The table below lists the bulk modulus, volume per atom and Debye temperature of 20 crystals that contain zinc, all calculated with PET-MAD-S 1.6 in UPET 0.3.1.

| crystal | bulk modulus (GPa) | volume per atom (Å³) | elastic Debye temperature (K) |
|---|---|---|---|
| CsYZnTe3 (Cmcm) | 20.64 | 36.593 | 161.38 |
| ZnSn2Te3 (P-3m1) | 43.29 | 29.106 | 168.34 |
| MgZnHg6Se2S6 (Cm) | 53.84 | 25.691 | 169.87 |
| Sr2ZnPt (R3m) | 34.13 | 33.325 | 173.70 |
| La2MgZn (P4/mmm) | 35.00 | 28.882 | 178.38 |
| ZnCd3Te2S2 (Cmm2) | 49.35 | 28.352 | 199.75 |
| Zn3CdHgSe5 (Imm2) | 55.02 | 25.185 | 221.35 |
| Zn3Hg2SeS4 (Imm2) | 64.17 | 22.635 | 225.76 |
| Zn2Cd3Se2S3 (Cm) | 59.94 | 24.097 | 238.96 |
| Zn4CdTeSe4 (R3m) | 53.63 | 24.931 | 240.19 |
| Zn8Te5Se2S (Pm) | 52.10 | 25.850 | 244.25 |
| Zn2HgS3 (P3m1) | 67.09 | 21.601 | 250.72 |
| Zn2Cd2SeS3 (P3m1) | 62.08 | 23.190 | 252.44 |
| MgZn3HgS5 (R3m) | 66.16 | 21.407 | 281.99 |
| ZnH8Br2N4 (C2/m) | 23.85 | 10.467 | 315.44 |
| MgZn2SeS2 (Imm2) | 64.69 | 21.620 | 320.51 |
| Zn2PdRu (Pmm2) | 161.11 | 13.883 | 334.25 |
| CaZnCu4 (Cmmm) | 88.75 | 15.119 | 336.14 |
| Mg3ZnSe4 (R-3m) | 68.61 | 20.128 | 342.29 |
| ZnGeAsP (I2_12_12_1) | 69.97 | 21.256 | 357.93 |

The volume per atom and the Debye temperature mostly move in opposite directions here. ZnGeAsP and ZnH8Br2N4 go against this. Although ZnGeAsP has the larger volume per atom of the two, 21.256 Å³ against 10.467 Å³, its Debye temperature is higher, 357.93 K against 315.44 K. The volume per atom spans from 10.467 Å³ for ZnH8Br2N4 to 36.593 Å³ for CsYZnTe3. With volumes per atom of 21.601 Å³ and 21.256 Å³, Zn2HgS3 and ZnGeAsP are nearly alike in this respect, yet the Debye temperature of Zn2HgS3 is 250.72 K and that of ZnGeAsP is 357.93 K. The mean volume per atom is 28.966 Å³ for the 5 crystals that contain tellurium and 21.899 Å³ for those that do not.